**Longitudinal speed of sound and elastic constant C33 for a set of crystals that contain nitrogen**

Table contents: longitudinal speed of sound and elastic constant C33 of 13 crystals that contain nitrogen, from PBE calculations performed with VASP 6.6.1. The mean atomic mass column is obtained from composition alone, not from the calculations.

| crystal | mean atomic mass (u) | longitudinal speed of sound (km/s) | C33 (GPa) |
|---|---|---|---|
| HfNbN2 (P4/mmm) | 74.9 | 6.623 | 594.36 |
| ZrVN2 (P-6m2) | 42.5 | 8.024 | 560.17 |
| AlWN2 (P3m1) | 59.7 | 6.570 | 551.35 |
| ScAlN2 (R-3m) | 25.0 | 10.008 | 492.58 |
| HfTi2N3 (P-3m1) | 52.7 | 7.606 | 459.23 |
| Al5GaN6 (P31m) | 24.1 | 9.710 | 362.76 |
| YSc2AlN4 (P4/mmm) | 32.7 | 8.830 | 362.01 |
| YScN2 (I4_1/amd) | 40.5 | 8.091 | 352.76 |
| YInN2 (P4/mmm) | 57.9 | 6.428 | 265.44 |
| Al3P2N (P3m1) | 26.2 | 8.004 | 226.20 |
| ScGaN2 (P3m1) | 35.7 | 7.060 | 197.26 |
| YInN2 (P3m1) | 57.9 | 5.350 | 119.14 |
| SrLiN (P4_2/mmc) | 36.2 | 5.298 | 107.19 |

The longitudinal speed of sound ranges from 5.298 km/s for SrLiN to 10.008 km/s for ScAlN2. The data show a general trend of mean atomic mass falling with increasing longitudinal speed of sound.

HfNbN2 deviates from this trend: its longitudinal speed of sound (6.623 km/s) exceeds that of SrLiN (5.298 km/s), yet its mean atomic mass (74.9 u) is higher than that of SrLiN (36.2 u). The tendency is also broken by ZrVN2 relative to ScGaN2: longitudinal speed of sound of 8.024 km/s against 7.060 km/s, but mean atomic mass of 42.5 u against 35.7 u, so the mean atomic mass of ZrVN2 is higher despite its higher longitudinal speed of sound.